This table gives the Debye temperature, elastic constant C44 and Poisson's ratio of 14 crystals that contain oxygen. The figures were calculated, using MACE-MPA-0 within MACE 0.3.16. The column of mean atomic masses needs no calculation, since it comes straight from the formula.

\begin{tabular}{lrrrrr}
\hline
crystal & structure & elastic Debye temperature (K) & mean atomic mass (u) & C44 (GPa) & Poisson's ratio \\
\hline
AlSbO4 & I-4 & 244.19 & 35 & 11 & 0.220 \\
Li2TaSbO6 & P4/m & 591.60 & 41 & 77 & 0.228 \\
ScInBi2O6 & R-3 & 350.63 & 67 & 38 & 0.264 \\
Mg6TeSeO12 & R-3 & 619.49 & 27 & 75 & 0.271 \\
MgPbO3 & R3c & 420.46 & 56 & 64 & 0.276 \\
SiPb6O8 & F-43m & 182.47 & 93 & 21 & 0.277 \\
SrPdO2 & P4/mmm & 370.87 & 57 & 35 & 0.286 \\
AlGaO3 & cubic perovskite & 600.25 & 29 & 64 & 0.294 \\
ErBi2ClO4 & P4/mmm & 248.57 & 86 & 13 & 0.306 \\
InCuSn2O6 & R3 & 375.22 & 51 & 34 & 0.320 \\
LaSc2TiO6 & R3 & 458.73 & 37 & 51 & 0.334 \\
KYNb2O6 & P4/mmm & 497.95 & 41 & 41 & 0.339 \\
CaZn2O3 & I-4m2 & 340.97 & 36 & 33 & 0.377 \\
Zn2SiSnO6 & R-3 & 369.36 & 37 & 14 & 0.400 \\
\hline
\end{tabular}

The elastic constant C44 and the Debye temperature tend to rise together: a higher elastic constant C44 mostly goes with a higher Debye temperature. Compare ScInBi2O6 with InCuSn2O6. The elastic constant C44 is 38 GPa for ScInBi2O6 and 34 GPa for InCuSn2O6, so ScInBi2O6 has the higher elastic constant C44, but its Debye temperature is lower: 350.63 K against 375.22 K.

MgPbO3 also departs from the pattern when set against KYNb2O6: its elastic constant C44 is higher (64 GPa against 41 GPa), yet its Debye temperature is lower (420.46 K against 497.95 K). For the elastic constant C44, the extremes are Li2TaSbO6 (77 GPa) and AlSbO4 (11 GPa), the former being the highest and the latter the lowest.